Using MACE 0.3.16 with MACE-MPA-0, the lattice parameter a and formation energy were calculated for 12 crystals of space group Imma that contain magnesium. The table below shows what came out. The mean atomic mass in the table comes from the formula of each crystal, not from the calculations.

```
crystal   mean atomic mass (u)  a (Å)  formation energy (eV/atom)
MgAl2O4                     20   5.71                      −3.084
MgSi2O4                     21   5.38                      −2.373
Mg2TiO4                     23   6.00                      −3.019
MgAl                        26   6.10                       0.023
MgAlGaO4                    26   5.82                      −2.699
Mg3SiS                      27   6.14                      −0.415
MgScGaO4                    29   6.08                      −2.829
CaMg                        32   7.08                       0.017
MgAlInO4                    33   5.98                      −2.509
MgZnSnO4                    39   6.16                      −1.977
MgGaInO4                    39   6.12                      −2.127
MgZnGeS4                    42   7.26                      −0.604
```

The crystal with the largest lattice parameter a is MgZnGeS4 (7.26 Å), and the one with the smallest lattice parameter a is MgSi2O4 (5.38 Å). In this table, a higher mean atomic mass mostly comes with a larger lattice parameter a. We should read this as a tendency, since not every pair of crystals follows it. MgAlInO4 does not follow this pattern. Its mean atomic mass of 33 u is higher than the 26 u of MgAl, yet its lattice parameter a, 5.98 Å, is smaller than that of MgAl (6.10 Å). Let us look at one more case that does not follow the pattern. For MgGaInO4 the mean atomic mass is 39 u and for CaMg it is 32 u, so MgGaInO4 has the higher mean atomic mass. Even so, its lattice parameter a of 6.12 Å is smaller than the value of 7.08 Å for CaMg. If we pick out the 8 crystals that contain oxygen, their mean lattice parameter a comes to 5.91 Å. The others have a mean lattice parameter a of 6.64 Å. Calculations like these cannot show whether all of the crystals can be made, and some of them have so far existed only on paper.